Here we look at 9 crystals that contain scandium. For each one, the table gives the effective hole mass, minimum direct gap and density as calculated with r2SCAN+rVV10 using VASP 6.6.1.

| crystal | structure | hole mass (mₑ) | minimum direct gap (eV) | density (g/cm³) |
|---|---|---|---|---|
| BaSc2B2O7 | R32 | 2.463 | 4.464 | 2.8 |
| Sc2AlN3 | Immm | 0.400 | 2.018 | 4.2 |
| Sc2Ge2Se5 | P-3m1 | 0.487 | 0.953 | 5.0 |
| Sc4GeTe7 | P-3m1 | 0.403 | 1.209 | 5.4 |
| ScGe2SbSe5 | P3m1 | 0.836 | 0.754 | 5.4 |
| Y6ScAlN8 | P2/m | 0.395 | 0.593 | 5.6 |
| Sc2Ge2Te5 | P-3m1 | 0.705 | 0.776 | 5.6 |
| Y6ScGaN8 | P2/m | 0.419 | 0.723 | 5.8 |
| Y6ScInN8 | P2/m | 0.491 | 0.875 | 6.0 |

One trend stands out: when the density is higher, the minimum direct gap is in most cases smaller. Exceptions do occur, such as Y6ScInN8 compared with Y6ScAlN8. With 6.0 g/cm³ against 5.6 g/cm³, Y6ScInN8 has the higher density, but its minimum direct gap (0.875 eV) is larger than that of Y6ScAlN8 (0.593 eV). Among these crystals, BaSc2B2O7 has the largest minimum direct gap (4.464 eV). The smallest value, 0.593 eV, is found for Y6ScAlN8.